### A table of mean nearest-neighbour distance and surface energy for films with (110) faces that contain silicon

In this section we turn to 16 films with (110) faces that contain silicon, whose mean nearest-neighbour distance and surface energy were calculated with MACE-MPA-0 using MACE 0.3.16 and are set out in the table below.

```
crystal           crystal structure    film  mean nearest-neighbour distance (Å)  surface energy (J/m²)
Si2Sn(110)                   I4/mmm   7.1 Å                                2.647                    0.5
In2Si2O7(110)                  C2/m  15.4 Å                                1.735                    0.8
NiIrSiGe(110)                  Pmm2   6.8 Å                                2.416                    0.8
NiPdSi2(110)                   Pmm2   9.1 Å                                2.383                    0.9
TiIrSi2(110)                 Pmc2_1   8.9 Å                                2.417                    1.1
CoRuSiGe(110)                  P4mm   8.8 Å                                2.382                    1.2
TiTaSi2Ge2(110)                F222   4.2 Å                                2.544                    1.2
PtSi(110)                      Pnma   4.5 Å                                2.372                    1.3
Ni2Si(110)             antifluorite  13.2 Å                                2.287                    1.6
TiSiGe(110)                    F222   6.4 Å                                2.488                    1.6
RuSi(110)                 CsCl type  12.3 Å                                2.495                    1.7
Si2N2O(110)                  Cmc2_1  14.0 Å                                1.666                    1.8
VSiGe(110)                     F222   8.2 Å                                2.472                    2.0
TiWSi4(110)                    F222   6.1 Å                                2.485                    2.4
W2MoSi6(110)                   Fmmm   7.9 Å                                2.472                    2.4
Ti3Co2NiSi3(110)               Amm2   5.2 Å                                2.328                    2.5
```

Of the crystals listed, Si2Sn(110) has the largest mean nearest-neighbour distance, 2.647 Å, and Si2N2O(110) the smallest, at 1.666 Å. If one sets the mean nearest-neighbour distance against the surface energy, no consistent pattern emerges for these crystals.